## Table of calculated effective hole mass, effective electron mass and mean nearest-neighbour distance for crystals that contain lithium

For 12 crystals that contain lithium, the effective hole mass, effective electron mass and mean nearest-neighbour distance were calculated with PBEsol. The calculations were performed with VASP, and the results are collected in the table.

| crystal | structure | hole mass (mₑ) | electron mass (mₑ) | mean nearest-neighbour distance (Å) |
|---|---|---|---|---|
| NaLi3H8N4 | C2 | 2.85 | 0.519 | 1.311 |
| Li4H8I3ClO4 | Pm | 0.67 | 0.343 | 1.505 |
| LiHgPO4 | Pnma | 1.76 | 0.419 | 1.731 |
| Li9PN2 | R-3m | 1.10 | 0.358 | 1.995 |
| Li2Ta2PbO7 | I4/mmm | 1.05 | 0.439 | 2.038 |
| Li4YNbO6 | C2 | 1.76 | 0.959 | 2.041 |
| Li2Mg2PN | R3m | 0.36 | 0.187 | 2.257 |
| Li2TaVS6 | R3 | 0.59 | 0.491 | 2.301 |
| Li3Cu2Cl5 | C2/m | 2.47 | 0.516 | 2.306 |
| Li2In2Te3S | C2 | 0.33 | 0.203 | 2.557 |
| Li2YTe2F | Cmmm | 0.45 | 0.317 | 2.601 |
| LiMgSb | P6_3mc | 0.22 | 0.285 | 2.848 |

Where the effective hole mass is larger, the mean nearest-neighbour distance is mostly smaller. An exception to this trend is Li3Cu2Cl5: its effective hole mass is larger than that of Li4H8I3ClO4 (2.47 mₑ vs 0.67 mₑ), yet its mean nearest-neighbour distance is larger (2.306 Å vs 1.505 Å). Of the crystals listed, LiMgSb has the largest mean nearest-neighbour distance (2.848 Å) and NaLi3H8N4 the smallest mean nearest-neighbour distance (1.311 Å).